Below are the Young's modulus, volume per atom, density and bulk modulus of 6 crystals that contain lanthanum. All values come from calculations with PBE+D4 in CP2K 2026.2.

<table>
<tr><th>crystal</th><th>Young's modulus (GPa)</th><th>volume per atom (Å³)</th><th>density (g/cm³)</th><th>bulk modulus (GPa)</th></tr>
<tr><td>LaBi (rock salt)</td><td>74.0</td><td>35.87</td><td>8.05</td><td>52.6</td></tr>
<tr><td>LaN (rock salt)</td><td>186.0</td><td>18.47</td><td>6.87</td><td>127.3</td></tr>
<tr><td>LaSb (rock salt)</td><td>81.2</td><td>34.09</td><td>6.35</td><td>57.2</td></tr>
<tr><td>LaAs (rock salt)</td><td>109.2</td><td>29.02</td><td>6.12</td><td>70.5</td></tr>
<tr><td>LaP (rock salt)</td><td>119.0</td><td>27.12</td><td>5.20</td><td>77.7</td></tr>
<tr><td>La2Se2S (P-6m2)</td><td>27.9</td><td>34.43</td><td>4.51</td><td>51.3</td></tr>
</table>

Among these crystals, LaN has the highest Young's modulus, at 186.0 GPa, while La2Se2S has the lowest, at 27.9 GPa. Sorted by Young's modulus, the crystals stand in exactly the same order as when sorted by bulk modulus.